**Crystals of space group P2_1/m that contain silicon: mean nearest-neighbour distance, bulk modulus and formation energy**

This section reports calculated mean nearest-neighbour distance, bulk modulus and formation energy for 11 crystals of space group P2_1/m that contain silicon. All values come from PET-OMat-S calculations carried out in UPET 0.3.1. Calculations of this kind do not show whether all of these crystals can be made, and some exist only on paper.

```
crystal     mean nearest-neighbour distance (Å)  bulk modulus (GPa)  formation energy (eV/atom)
Si3P2N2                                  1.8925                  99                       -0.38
NiPdSi2                                  2.3512                 150                       -0.46
Ni3Si2Ge                                 2.3594                 157                       -0.36
Ni3PdSi4                                 2.3115                 157                       -0.47
CoPdSi2                                  2.3267                 167                       -0.53
Ti2NiRuSi2                               2.4370                 175                       -0.81
TiVCo2Si2                                2.3609                 188                       -0.71
TiNbCo2Si2                               2.3912                 190                       -0.77
TiTaCo2Si2                               2.3919                 197                       -0.76
TiCo2MoSi2                               2.3741                 206                       -0.68
Co3NiSi2                                 2.3102                 211                       -0.47
```

In terms of formation energy, Ni3Si2Ge (-0.36 eV/atom) and Ti2NiRuSi2 (-0.81 eV/atom) mark the two ends of the range. Taken as a whole, the table suggests that a lower formation energy usually accompanies a larger mean nearest-neighbour distance. An exception is Ni3Si2Ge compared with Co3NiSi2: although the mean nearest-neighbour distance of Ni3Si2Ge is larger (2.3594 Å against 2.3102 Å), its formation energy is higher (-0.36 eV/atom against -0.47 eV/atom). Among the crystals that contain titanium, 5 in all, the mean formation energy comes to -0.75 eV/atom, whereas the other entries give a mean of -0.45 eV/atom.